Table of lattice parameter b, density and lattice parameter a: crystals of space group Pm that contain silicon

Logged here are 9 crystals of space group Pm that contain silicon with their lattice parameter b, density and lattice parameter a, computed at the LAK level using VASP. Mean atomic masses are worked out from the formulae alone and are not part of the computed results.

| crystal | b (Å) | density (g/cm³) | mean atomic mass (u) | a (Å) |
|---|---|---|---|---|
| PdPt3Si4 | 3.58 | 10.84 | 100 | 5.678 |
| HfCoPt2Si4 | 3.54 | 9.93 | 92 | 5.606 |
| Pd2PtIrSi4 | 3.52 | 9.77 | 89 | 5.617 |
| Si7Ge | 3.87 | 2.69 | 34 | 6.404 |
| NiPtIr2Si4 | 3.47 | 10.97 | 94 | 5.424 |
| HfNb3Si3Ge | 3.79 | 7.76 | 77 | 5.139 |
| ZrCoPt2Si4 | 3.22 | 8.91 | 82 | 6.066 |
| NbPt4MoSi6 | 3.54 | 10.25 | 95 | 5.557 |
| TiCoPt2Si4 | 3.49 | 8.58 | 76 | 5.434 |

For lattice parameter a, the extremes are Si7Ge at 6.404 Å and HfNb3Si3Ge at 5.139 Å, the former being the largest and the latter the smallest in the set. As far as this table goes, knowing the lattice parameter a of a crystal tells one little about its density. The lattice parameter a shows no steady trend down the group in TiCoPt2Si4 5.434 Å, ZrCoPt2Si4 6.066 Å, HfCoPt2Si4 5.606 Å, although the rest of the formula stays the same.